# Table of change in volume per atom, density of states near the Fermi level and distance to the site's neighbours for antimony-doped crystals that contain tin

Below you will find 18 antimony-doped crystals that contain tin, each with its change in volume per atom, density of states near the Fermi level and distance to the site's neighbours as calculated in VASP 6.6.1 with r2SCAN.

```json
[
  {"crystal": "Si3Sn", "crystal structure": "P-6m2", "defect": "Sb-doped, cell of 32 atoms", "change in volume (%)": 1.842, "DOS within 0.4 eV of the Fermi level (states/eV per atom)": 0.124, "mean distance to neighbours (Å)": 2.6320},
  {"crystal": "MgCu4Sn", "crystal structure": "F-43m", "defect": "Sb-doped, cell of 24 atoms", "change in volume (%)": 0.478, "DOS within 0.4 eV of the Fermi level (states/eV per atom)": 0.137, "mean distance to neighbours (Å)": 2.9522},
  {"crystal": "Si3Ge2Sn2C3", "crystal structure": "P3m1", "defect": "Sb-doped, cell of 30 atoms", "change in volume (%)": 0.635, "DOS within 0.4 eV of the Fermi level (states/eV per atom)": 0.139, "mean distance to neighbours (Å)": 2.2039},
  {"crystal": "SiGe4Sn", "crystal structure": "P3m1", "defect": "Sb-doped, cell of 24 atoms", "change in volume (%)": 0.868, "DOS within 0.4 eV of the Fermi level (states/eV per atom)": 0.148, "mean distance to neighbours (Å)": 2.6477},
  {"crystal": "GeSn", "crystal structure": "P3m1", "defect": "Sb-doped, cell of 24 atoms", "change in volume (%)": 2.831, "DOS within 0.4 eV of the Fermi level (states/eV per atom)": 0.161, "mean distance to neighbours (Å)": 2.8542},
  {"crystal": "CdSnSe2", "crystal structure": "P4/mmm", "defect": "Sb-doped, cell of 32 atoms", "change in volume (%)": 1.312, "DOS within 0.4 eV of the Fermi level (states/eV per atom)": 0.168, "mean distance to neighbours (Å)": 2.9376},
  {"crystal": "SiGeSn2", "crystal structure": "R3m", "defect": "Sb-doped, cell of 28 atoms", "change in volume (%)": 0.231, "DOS within 0.4 eV of the Fermi level (states/eV per atom)": 0.172, "mean distance to neighbours (Å)": 2.7443},
  {"crystal": "Ge4SnC", "crystal structure": "P3m1", "defect": "Sb-doped, cell of 24 atoms", "change in volume (%)": 1.139, "DOS within 0.4 eV of the Fermi level (states/eV per atom)": 0.178, "mean distance to neighbours (Å)": 2.5965},
  {"crystal": "SiGe3Sn2", "crystal structure": "P3m1", "defect": "Sb-doped, cell of 24 atoms", "change in volume (%)": 0.918, "DOS within 0.4 eV of the Fermi level (states/eV per atom)": 0.187, "mean distance to neighbours (Å)": 2.6583},
  {"crystal": "SnC", "crystal structure": "R-3m", "defect": "Sb-doped, cell of 28 atoms", "change in volume (%)": 0.225, "DOS within 0.4 eV of the Fermi level (states/eV per atom)": 0.189, "mean distance to neighbours (Å)": 2.2321},
  {"crystal": "SiGeSn", "crystal structure": "P3m1", "defect": "Sb-doped, cell of 24 atoms", "change in volume (%)": 0.383, "DOS within 0.4 eV of the Fermi level (states/eV per atom)": 0.202, "mean distance to neighbours (Å)": 2.6287},
  {"crystal": "NaSn5", "crystal structure": "P-42_1m", "defect": "Sb-doped, cell of 24 atoms", "change in volume (%)": -0.043, "DOS within 0.4 eV of the Fermi level (states/eV per atom)": 0.219, "mean distance to neighbours (Å)": 3.3885},
  {"crystal": "Cu3Sn", "crystal structure": "P6_3/mmc", "defect": "Sb-doped, cell of 24 atoms", "change in volume (%)": 0.512, "DOS within 0.4 eV of the Fermi level (states/eV per atom)": 0.247, "mean distance to neighbours (Å)": 2.7645},
  {"crystal": "CuSn", "crystal structure": "NiAs type", "defect": "Sb-doped, cell of 32 atoms", "change in volume (%)": 0.209, "DOS within 0.4 eV of the Fermi level (states/eV per atom)": 0.311, "mean distance to neighbours (Å)": 2.6901},
  {"crystal": "IrSn2", "crystal structure": "fluorite", "defect": "Sb-doped, cell of 24 atoms", "change in volume (%)": 0.314, "DOS within 0.4 eV of the Fermi level (states/eV per atom)": 0.395, "mean distance to neighbours (Å)": 2.7370},
  {"crystal": "AuSnBi", "crystal structure": "P3m1", "defect": "Sb-doped, cell of 27 atoms", "change in volume (%)": -0.216, "DOS within 0.4 eV of the Fermi level (states/eV per atom)": 0.493, "mean distance to neighbours (Å)": 2.7379},
  {"crystal": "ZrNi4Sn", "crystal structure": "F-43m", "defect": "Sb-doped, cell of 24 atoms", "change in volume (%)": 0.377, "DOS within 0.4 eV of the Fermi level (states/eV per atom)": 0.774, "mean distance to neighbours (Å)": 2.8954},
  {"crystal": "Nb3Sn", "crystal structure": "Pm-3n", "defect": "Sb-doped, cell of 32 atoms", "change in volume (%)": -0.165, "DOS within 0.4 eV of the Fermi level (states/eV per atom)": 1.065, "mean distance to neighbours (Å)": 2.9510}
]
```

The change in volume per atom is largest for Sb-doped GeSn (2.831 %) and smallest for Sb-doped AuSnBi (-0.216 %). There is a tendency for a higher density of states near the Fermi level to go with a smaller change in volume per atom. It is a tendency, not a strict rule. An example that does not fit is Sb-doped Ge4SnC, whose density of states near the Fermi level of 0.178 states/eV per atom is higher than the 0.137 states/eV per atom of Sb-doped MgCu4Sn, while its change in volume per atom, at 1.139 %, is larger than the 0.478 % of Sb-doped MgCu4Sn.